### Crystals that contain lead, calculated density and mean nearest-neighbour distance

For 8 crystals that contain lead, density and mean nearest-neighbour distance were calculated with PET-OMat-S using UPET 0.3.1. The results are tabulated below. The mean atomic mass is derived from the formula rather than computed.

| crystal | structure | mean atomic mass (u) | density (g/cm³) | mean nearest-neighbour distance (Å) |
|---|---|---|---|---|
| WGe3Pb3O12 | R3 | 64.0 | 5.9 | 1.8840 |
| Si3GePb4C8 | I-4m2 | 67.6 | 7.8 | 2.0253 |
| Pb2O3 | P2_1/c | 92.5 | 9.4 | 2.2168 |
| Ti2Sn2Pb3C3 | P3m1 | 99.1 | 7.7 | 2.3513 |
| YCo2Pb2 | I4/mmm | 124.2 | 9.7 | 2.7272 |
| HgPbTeSe | Pmm2 | 153.6 | 6.6 | 2.8500 |
| Ti6GaPb | P-6m2 | 70.5 | 6.7 | 2.8899 |
| Ca2Sn3Pb3 | P-4m2 | 132.2 | 7.6 | 3.4293 |

The highest density is found for YCo2Pb2 and the lowest density for WGe3Pb3O12, at 9.7 g/cm³ and 5.9 g/cm³. No clear link between the mean atomic mass and the density appears here.